# Screening of films with (11-20) faces that contain nickel by work function and net spin moment per atom

This table brings together the work function and net spin moment per atom of 17 films with (11-20) faces that contain nickel. The numbers come from calculations with PBEsol in VASP.

```
crystal           crystal structure                    film  work function (eV)  net moment per atom (μB)
MnFeNiPt(11-20)                 R3m                   5.3 Å                4.47                      1.83
FeCoNi(11-20)                  P3m1                   6.2 Å                4.43                      1.71
FeNi(11-20)                 WC type                   8.6 Å                4.42                      1.70
Co2Ni2Pt(11-20)                 R3m                   5.1 Å                4.75                      1.05
CoNiPt(11-20)                  P3m1                   3.9 Å                4.94                      1.05
NiPt(11-20)                    R-3m                   4.0 Å                5.00                      0.68
Ni6Pt(11-20)                   R-3m                   6.4 Å                4.79                      0.66
Ni2Pd(11-20)                  P-3m1                   3.9 Å                4.72                      0.64
Ni3Cu2Ru(11-20)                   –  7 Å, Ru at the surface                4.59                      0.62
MnNiAs2(11-20)                    –  7 Å, Mn at the surface                4.79                      0.55
Fe2Ni2AsP(11-20)               R-3m                   5.6 Å                4.56                      0.48
MgNiO2(11-20)                  R-3m                   8.9 Å                4.00                      0.43
CrNi3(11-20)                  P-6m2                   3.7 Å                4.57                      0.38
FeNiAs2(11-20)                    –  7 Å, Fe at the surface                4.95                      0.33
Ni3Cu2Pt(11-20)                   –  7 Å, Pt at the surface                5.09                      0.33
NiCu(11-20)                    R-3m                   6.2 Å                4.60                      0.18
NiCu3(11-20)                   R-3m                   5.0 Å                4.52                      0.10
```

The work function does not follow the net spin moment per atom in any obvious way here. At the top of the range, the work function of Ni3Cu2Pt(11-20) is largest, at 5.09 eV. At the bottom sits MgNiO2(11-20), with 4.00 eV.